For 9 crystals that contain titanium I have computed the mean nearest-neighbour distance, Debye temperature and minimum optical phonon frequency with SevenNet-0, using SevenNet. The results are collected in the table below.

| crystal | structure | mean nearest-neighbour distance (Å) | elastic Debye temperature (K) | min. optical phonon at Γ (cm⁻¹) |
|---|---|---|---|---|
| TiAl12 | Im-3 | 2.727 | 361 | 108 |
| TiNiWMo | F-43m | 2.668 | 286 | 132 |
| TiTaCo9Mo | P4mm | 2.531 | 357 | 79 |
| TiRu2MoSi2 | Pmc2_1 | 2.467 | 280 | 64 |
| TiPbSeO2 | P4/mmm | 2.281 | 345 | −423 |
| Ti2INF2 | Pmmm | 2.160 | 423 | 76 |
| Hf2Ti3MoN6 | Cm | 2.123 | 474 | 81 |
| La3TiAl2O9 | Cmmm | 2.052 | 507 | −60 |
| HfTiSiGeO8 | I-4m2 | 1.763 | 554 | 113 |

The mean nearest-neighbour distance ranges from 1.763 Å for HfTiSiGeO8 to 2.727 Å for TiAl12. Looking down the table, I see that the crystals with a larger mean nearest-neighbour distance mostly show a lower Debye temperature. A counterexample: TiAl12 (mean nearest-neighbour distance 2.727 Å, Debye temperature 361 K) and TiRu2MoSi2 (mean nearest-neighbour distance 2.467 Å, Debye temperature 280 K). The mean nearest-neighbour distance of TiAl12 is larger, yet its Debye temperature is higher. A negative frequency in the table below is my shorthand for an imaginary one, and its presence tells us that this form of the structure is unstable.